Calculated Poisson's ratio and lattice parameter a in crystals of space group I-42d

This table covers 11 crystals of space group I-42d. For each crystal it gives Poisson's ratio and lattice parameter a, as calculated with HSE06 in VASP.

```
crystal  Poisson's ratio  a (Å)
Ga2SiS             0.265  5.547
CdGeP2             0.272  5.759
CdSiP2             0.279  5.691
CdSiAs2            0.280  5.912
MgSiAs2            0.290  5.910
GaCuSe2            0.295  5.650
MgSnAs2            0.295  6.086
MgSiP2             0.295  5.711
MgPbP2             0.297  5.952
GaAgSe2            0.341  6.022
Cd2TeS             0.347  6.227
```

In most pairs of crystals, the one with the larger lattice parameter a also has the higher Poisson's ratio. The tendency fails for CdGeP2 and GaCuSe2. The lattice parameter a is 5.759 Å for CdGeP2 and 5.650 Å for GaCuSe2. The Poisson's ratio is 0.272 for CdGeP2 and 0.295 for GaCuSe2, so that of CdGeP2 is lower. The Poisson's ratio is highest for Cd2TeS (0.347). It is lowest for Ga2SiS (0.265). The 5 crystals that contain silicon have a mean Poisson's ratio of 0.282. For the others the mean is 0.308.